## Comparing band gap and lattice parameter a in crystals of space group P2_1 that contain nitrogen

We calculated the band gap and lattice parameter a of 12 crystals of space group P2_1 that contain nitrogen with r2SCAN, using VASP. The results are shown in the table below. It is worth keeping in mind that these calculations do not show whether every crystal here can be made. Some are known only on paper.

<table>
<tr><th>crystal</th><th>band gap (eV)</th><th>a (Å)</th></tr>
<tr><td>SiGeN2O</td><td>4.440</td><td>5.359</td></tr>
<tr><td>Mg2SiGeN4</td><td>4.061</td><td>5.386</td></tr>
<tr><td>Zn2SiGeN4</td><td>3.178</td><td>5.346</td></tr>
<tr><td>HfNbNO3</td><td>2.888</td><td>5.045</td></tr>
<tr><td>TiSiN2O</td><td>2.832</td><td>5.586</td></tr>
<tr><td>Si2PN3</td><td>2.365</td><td>4.358</td></tr>
<tr><td>AlGaInN3</td><td>2.135</td><td>5.670</td></tr>
<tr><td>Ge2PN3</td><td>1.111</td><td>4.577</td></tr>
<tr><td>Zn3MoN4</td><td>0.602</td><td>5.610</td></tr>
<tr><td>Pt2PN3</td><td>0.344</td><td>5.089</td></tr>
<tr><td>Pt2BiN3</td><td>0.000</td><td>4.932</td></tr>
<tr><td>Pt2SbN3</td><td>0.000</td><td>5.858</td></tr>
</table>

Among these crystals, the lattice parameter a is largest for Pt2SbN3, where it reaches 5.858 Å. It is smallest for Si2PN3, at 4.358 Å. The band gap and the lattice parameter a show no clear connection in these results. Taking the mean lattice parameter a over the 3 crystals that contain phosphorus gives 4.675 Å. For the remaining crystals, the mean is 5.421 Å.